Results for crystals that contain tin: formation energy and mean nearest-neighbour distance

For 8 crystals that contain tin, I calculated the formation energy and mean nearest-neighbour distance with SevenNet-l3i5, using SevenNet. The values are collected below. The mean atomic mass is not a result of the calculations. It follows directly from the formula.

| crystal | structure | formation energy (eV/atom) | mean nearest-neighbour distance (Å) | mean atomic mass (u) |
|---|---|---|---|---|
| Ca2HfSnO6 | Fm-3m | -2.680 | 2.2095 | 47.34 |
| BaSn2PbO6 | P4/mmm | -1.764 | 2.2451 | 67.79 |
| Mg2SiSnN4 | C2 | -0.759 | 1.9093 | 31.43 |
| TiSn3Se4S4 | C2/m | -0.552 | 2.5736 | 70.68 |
| BaSr3Sn4O12 | Im-3m | -2.175 | 2.2336 | 53.35 |
| Ag3Pd3Sn2 | Pmm2 | -0.287 | 2.8311 | 110.04 |
| Nb6InSn | P-4m2 | -0.080 | 2.7318 | 98.87 |
| Hf2SiSnO8 | Pmmn | -2.732 | 1.9301 | 52.65 |

There is a general tendency for the mean atomic mass to be higher in crystals whose mean nearest-neighbour distance is larger, with some departures. Compare Ca2HfSnO6 with Hf2SiSnO8. The mean nearest-neighbour distance is 2.2095 Å for Ca2HfSnO6 and 1.9301 Å for Hf2SiSnO8, so it is larger for Ca2HfSnO6, yet the mean atomic mass of Ca2HfSnO6, 47.34 u, is lower than the 52.65 u of Hf2SiSnO8. The largest mean nearest-neighbour distance in the table belongs to Ag3Pd3Sn2 (2.8311 Å), and the smallest to Mg2SiSnN4 (1.9093 Å).